Listed here are 7 crystals of space group P6_322 together with their elastic constant C13, Debye temperature and maximum zone-centre phonon frequency without LO shift, each obtained from a PBEsol calculation in VASP 6.6.1.

| crystal | C13 (GPa) | elastic Debye temperature (K) | max. phonon at Γ, no LO shift (cm⁻¹) |
|---|---|---|---|
| Al5Mo | 60.5 | 646.3 | 410.3 |
| Al5W | 63.3 | 559.3 | 410.6 |
| TaAl5 | 80.2 | 462.5 | 378.3 |
| Ti3N | 101.9 | 550.6 | 600.9 |
| Hf3CN2 | 118.0 | 516.8 | 720.5 |
| Cu5W | 123.7 | 310.2 | 241.3 |
| Pt3N | 247.3 | 174.7 | 376.7 |

At 646.3 K, the Debye temperature of Al5Mo is the highest listed here. The lowest value, 174.7 K, is that of Pt3N. Taken as a whole, the table shows a tendency for the Debye temperature to be lower in crystals whose elastic constant C13 is higher. For Ti3N (elastic constant C13 101.9 GPa, Debye temperature 550.6 K) and TaAl5 (elastic constant C13 80.2 GPa, Debye temperature 462.5 K), the tendency fails: the higher elastic constant C13 belongs to Ti3N, yet its Debye temperature is higher.